### Calculated formation energy and volume per atom of crystals of space group R3m

For 8 crystals of space group R3m, the formation energy and volume per atom were calculated with r2SCAN+D3(BJ) in VASP 6.6.1, and the results are collected in the following table. No calculation enters the mean atomic mass, which is fixed by the formula of each crystal.

| crystal | formation energy (eV/atom) | volume per atom (Å³) | mean atomic mass (u) |
|---|---|---|---|
| InSbTe2S | -0.34 | 28.565 | 104.8 |
| GaInTeSe2 | -0.47 | 25.387 | 94.0 |
| Ga5As2P3 | -0.48 | 20.937 | 59.1 |
| In2SeS | -0.70 | 27.899 | 85.2 |
| GaInSeS | -0.70 | 25.388 | 73.9 |
| TaTeS | -0.80 | 22.993 | 113.5 |
| ZnGa2S4 | -0.80 | 19.749 | 47.6 |
| Zn2In2S5 | -0.83 | 21.740 | 57.9 |

At one end of the range lies InSbTe2S, with a volume per atom of 28.565 Å³, and at the other end lies ZnGa2S4, with a volume per atom of 19.749 Å³. The mean atomic mass tends to be higher where the volume per atom is larger.

Comparison of In2SeS with TaTeS shows a departure from this pattern. The volume per atom of In2SeS is larger (27.899 Å³ compared with 22.993 Å³), whereas its mean atomic mass is lower (85.2 u compared with 113.5 u). The 5 crystals that contain indium have a mean volume per atom of 25.796 Å³, while the mean for the remaining crystals is 21.226 Å³.

Whether each of these crystals can actually be made is not established by such calculations. Some are known only as computed structures.